## Crystals of three elements: mean nearest-neighbour distance, formation energy and density

The following 12 crystals of three elements were calculated with MACE-MPA-0 in MACE 0.3.16, and the table reports their mean nearest-neighbour distance, formation energy and density. Of the quantities listed, the mean atomic mass is the one determined by the formula and not by the calculations.

```
crystal	structure	mean nearest-neighbour distance (Å)	mean atomic mass (u)	formation energy (eV/atom)	density (g/cm³)
SnCO4	I-4	1.505	32	-1.353	4.010
TaVB4	Pmma	1.938	46	-0.696	8.965
Hg3SiO5	P4/nmm	1.950	79	-1.178	9.065
ScTiN2	Pmmn	2.150	30	-1.876	4.812
CoCuS2	P-6m2	2.177	47	-0.124	4.882
Si10GeSn	Cm	2.383	39	0.052	2.997
CdZnS2	Ima2	2.413	60	-0.707	4.348
NaW2S4	P2/m	2.493	74	-0.633	6.451
Al6CuIr	P-6m2	2.506	52	-0.296	5.611
WSiGe	Cmmm	2.631	95	-0.124	10.925
HfWSi4	Cmmm	2.665	79	-0.299	9.035
BaSrAl8	C2/m	2.831	44	-0.235	3.192
```

In general, the mean atomic mass rises with the density, though not in every case. A case that does not fit is the comparison of TaVB4 (density 8.965 g/cm³, mean atomic mass 46 u) with CdZnS2 (density 4.348 g/cm³, mean atomic mass 60 u), where the higher density is accompanied by a lower mean atomic mass. Density is mean atomic mass over volume per atom. For CdZnS2, the volume per atom of 23.1 Å³ exceeds the 8.5 Å³ of TaVB4 by enough to make CdZnS2 the less dense of the two, even though its atoms are heavier. A mean density of 8.804 g/cm³ is found for the 3 crystals that contain tungsten, against 5.320 g/cm³ for all other entries. The densities range from 2.997 g/cm³ for Si10GeSn to 10.925 g/cm³ for WSiGe. Although their densities are almost equal, at 8.965 g/cm³ and 9.035 g/cm³, TaVB4 and HfWSi4 differ markedly in mean atomic mass: 46 u against 79 u.